The table below contains 14 crystals of three elements, together with their formation energy and mean nearest-neighbour distance as calculated in the unnamed plane-wave code with r2SCAN. The column of mean atomic mass requires no calculation, as it is determined by the formula.

| crystal | structure | formation energy (eV/atom) | mean nearest-neighbour distance (Å) | mean atomic mass (u) |
|---|---|---|---|---|
| YInO3 | R3c | −2.822 | 2.1549 | 50 |
| KNbO3 | P4mm | −2.776 | 2.0926 | 36 |
| ZrSnO4 | Pc | −2.766 | 2.0302 | 46 |
| LiTaF3 | P6_3/mmc | −2.048 | 1.8681 | 49 |
| AlIrO4 | I4_1md | −1.878 | 1.8850 | 47 |
| Hf2InC | P6_3/mmc | −0.847 | 2.4842 | 121 |
| AgBiO3 | R-3 | −0.661 | 2.1631 | 73 |
| NiPtSi | I-4m2 | −0.623 | 2.3804 | 94 |
| Pt4Si3Ge | R3m | −0.478 | 2.4915 | 117 |
| TaWS8 | P422 | −0.459 | 2.2742 | 62 |
| LuGaB4 | Cmmm | −0.314 | 1.9626 | 48 |
| Al6NiAg3 | P-3m1 | −0.108 | 2.5355 | 54 |
| WSiGe | Cm | −0.070 | 2.6148 | 95 |
| CuBiH4 | Cmmm | 0.531 | 1.7578 | 46 |

Of all crystals listed, WSiGe has the largest mean nearest-neighbour distance (2.6148 Å), while CuBiH4 has the smallest (1.7578 Å). In most cases, the crystals with a larger mean nearest-neighbour distance are also those with a higher mean atomic mass. An exception is found in KNbO3 and LiTaF3: although the mean nearest-neighbour distance of KNbO3 is larger (2.0926 Å against 1.8681 Å), its mean atomic mass is lower than that of LiTaF3 (36 u against 49 u).